## Crystals of four elements and their calculated densities of states near the Fermi level

I used VASP with SCAN to calculate the densities of states near the Fermi level of 10 crystals of four elements, and the table lists the results. I took the structures from an earlier relaxation with r2SCAN. Unlike the other columns, the mean atomic mass was not calculated but derived from the formula of each crystal.

```
crystal             mean atomic mass (u)  DOS within 0.2 eV of the Fermi level (states/eV per atom)
Ta2W2CN3 (Imm2)                    97.95                                                       0.24
Zr4CrC2N3 (I4/mmm)                 48.29                                                       0.27
CoNi2W2Si4 (P3m1)                  72.93                                                       0.29
SrAl2PbO6 (P4/mmm)                 44.48                                                       0.53
TaAlSiC (R3m)                      62.01                                                       0.25
Al3NiCuRh (Amm2)                   51.02                                                       0.32
CdAu2GeSe4 (Amm2)                 111.86                                                       0.39
Nb3AlPtW3 (R3)                    131.54                                                       1.11
Ba2HgGeO5 (Pmm2)                   69.76                                                       0.14
Co5IrWMo (Amm2)                    95.83                                                       0.50
```

In this table, the mean atomic mass and the density of states near the Fermi level show no clear relation to each other. Taking the 4 crystals that contain aluminium as a group, I obtain a mean density of states near the Fermi level of 0.55 states/eV per atom, against 0.30 states/eV per atom for all other entries.